Crystals of space group P3m1 that contain carbon: lattice parameter a and formation energy

Here we compare 11 crystals of space group P3m1 that contain carbon by their lattice parameter a and formation energy. Every value comes from an r2SCAN calculation in VASP 6.6.1.

| crystal | a (Å) | formation energy (eV/atom) |
|---|---|---|
| NbGeC2 | 3.303 | 0.205 |
| Zr2Ge3Pb4C3 | 3.571 | 0.576 |
| HfNbAlC | 3.171 | -0.725 |
| Hf2NbSiC4 | 3.392 | -0.226 |
| HfTiAsC | 3.307 | -0.856 |
| Si3Ge2C | 3.655 | 0.318 |
| Ge3Sn2C3 | 3.586 | 0.676 |
| ZrTaC | 3.202 | -0.667 |
| Zr3Hf3Al6C10 | 3.331 | -0.777 |
| Si4Ge3Sn2C3 | 3.655 | 0.412 |
| Si5Ge4Sn3C4 | 3.656 | 0.487 |

- The largest lattice parameter a belongs to Si5Ge4Sn3C4 (3.656 Å) and the smallest to HfNbAlC (3.171 Å).
- Where the formation energy is higher, the lattice parameter a tends to be larger too.
- The trend does not hold for Zr2Ge3Pb4C3 and Si3Ge2C. The formation energy of Zr2Ge3Pb4C3 (0.576 eV/atom) exceeds that of Si3Ge2C (0.318 eV/atom), while the lattice parameter a of Zr2Ge3Pb4C3 (3.571 Å) is smaller than the 3.655 Å of Si3Ge2C.
- A further counterexample comes from NbGeC2 and Zr3Hf3Al6C10. NbGeC2 carries the higher formation energy (0.205 eV/atom against -0.777 eV/atom), and still its lattice parameter a comes out smaller, at 3.303 Å compared with 3.331 Å for Zr3Hf3Al6C10.
- On average, the lattice parameter a comes to 3.571 Å for the 6 crystals that contain germanium and to 3.281 Å for the rest.